### Fermi velocity, shear modulus and Debye temperature across crystals of two elements

Here are 9 crystals of two elements. We calculated their Fermi velocity, shear modulus and Debye temperature with r2SCAN, using GPAW. The mean atomic mass isn't a calculated result. It follows straight from the formula.

```
crystal     structure  mean Fermi velocity (×10⁵ m/s)  mean atomic mass (u)  shear modulus (GPa)  elastic Debye temperature (K)
Cd2Ge    antifluorite                             9.7                 99.15                   14                         166.67
AuPt             R-3m                             6.9                196.03                   46                         202.87
YCd         CsCl type                             4.2                100.66                   32                         250.63
TaW              Imma                             5.7                182.39                   90                         291.20
AlAg          WC type                            10.5                 67.43                   38                         312.43
Al2Cu          I4/mmm                            11.8                 39.17                   29                         349.60
TaSi             Cmmm                             8.8                104.52                   98                         394.78
NbRu3      Cu3Au type                             5.1                 99.03                  134                         469.35
NbC           WC type                             3.7                 52.46                   91                         515.00
```

Which crystal has the highest Debye temperature? That's NbC, at 515.00 K. The lowest belongs to Cd2Ge, at 166.67 K. Now compare the shear modulus with the Debye temperature. A higher shear modulus mostly comes with a higher Debye temperature. Here's an exception. The shear modulus of AuPt, 46 GPa, is higher than the 29 GPa of Al2Cu. Even so, the Debye temperature of AuPt is lower: 202.87 K, where Al2Cu has 349.60 K. Here's a pair worth a look. Shear modulus: 90 GPa for TaW, 91 GPa for NbC. Close. Debye temperature: 291.20 K and 515.00 K. Not close.